The table lists density of states near the Fermi level and maximum atomic spin moment for 14 point defects in crystals that contain oxygen. All values were calculated with WC in SIESTA. Each crystal structure was first relaxed with PBEsol, then used in these calculations.

| crystal | crystal structure | defect | DOS within 0.4 eV of the Fermi level (states/eV per atom) | max. spin moment of an atom (μB) |
|---|---|---|---|---|
| CoPtO2 | R-3m | Fe-doped, cell of 28 atoms | 0.36 | 0.81 |
| NbVO4 | P2_1/c | Nb vacancy, cell of 35 atoms | 0.35 | 1.51 |
| Sr2Co2O5 | P4/mmm | 5% N | 0.56 | 2.23 |
| KLaTaFeO6 | P4mm | 8.33% N | 0.26 | 2.82 |
| CsGaRe2O6 | P4/mmm | 16.7% N | 0.47 | 0.33 |
| HfTi2WO8 | Pmm2 | V-doped, cell of 24 atoms | 0.41 | 1.48 |
| NbV3O8 | C2/m | W-doped, cell of 48 atoms | 0.49 | 1.35 |
| Ba2NbFeO6 | P4/mmm | 12.5% La | 0.23 | 3.44 |
| TiVO4 | Cmmm | O vacancy (next to 2 Ti and 1 V), cell of 23 atoms | 0.46 | 1.35 |
| MgFe4GeO8 | F-43m | O vacancy (next to 3 Fe and 1 Mg), cell of 27 atoms | 0.43 | 3.85 |
| Al2NiO4 | spinel | Ag-doped, cell of 28 atoms | 0.38 | 1.73 |
| VO2 | P4_2/mnm | W-doped, +1.6% biaxial strain in the (001) plane, cell of 24 atoms | 0.46 | 1.24 |
| NiAg2O2 | R-3m | 12.5% N | 0.40 | 0.64 |
| Mg2ZnCuO4 | P-6m2 | Zn vacancy, cell of 31 atoms | 0.25 | 0.47 |

Compare the two ends. The O vacancy in MgFe4GeO8 shows the largest maximum atomic spin moment, 3.85 μB. CsGaRe2O6 with 16.7% N shows the smallest maximum atomic spin moment, 0.33 μB. No clear link between density of states near the Fermi level and maximum atomic spin moment appears here. The 3 crystals that contain iron have a mean maximum atomic spin moment of 3.37 μB. The others average 1.19 μB.